Here are 6 crystals of space group C2/m that contain tin with their density, mean nearest-neighbour distance and formation energy. None of these numbers were measured. They come from HSE06 calculations run in the unnamed plane-wave code. Unlike the other values, the mean atomic mass is fixed by the formula alone.

```
crystal	density (g/cm³)	mean nearest-neighbour distance (Å)	mean atomic mass (u)	formation energy (eV/atom)
Sc2Sn2O7	4.619	1.9624	39.9	-2.483
SnPb3Se4	7.597	3.0441	132.0	-0.552
CdSn5S6	5.122	2.7369	74.9	-0.395
CaCu2Sn2	6.248	2.6919	80.9	-0.344
MnRu5Sn6	8.994	2.6782	106.0	-0.190
GeSn2Te4	6.261	2.9586	117.2	-0.128
```

The mean nearest-neighbour distance ranges from 1.9624 Å for Sc2Sn2O7 up to 3.0441 Å for SnPb3Se4. There is a clear trend. A higher mean atomic mass tends to come with a larger mean nearest-neighbour distance. A few crystals may break it. MnRu5Sn6 and CdSn5S6 go against the trend. The mean atomic mass is 106.0 u for MnRu5Sn6 and 74.9 u for CdSn5S6. But the mean nearest-neighbour distance is 2.6782 Å for MnRu5Sn6 and 2.7369 Å for CdSn5S6, so it is smaller for MnRu5Sn6.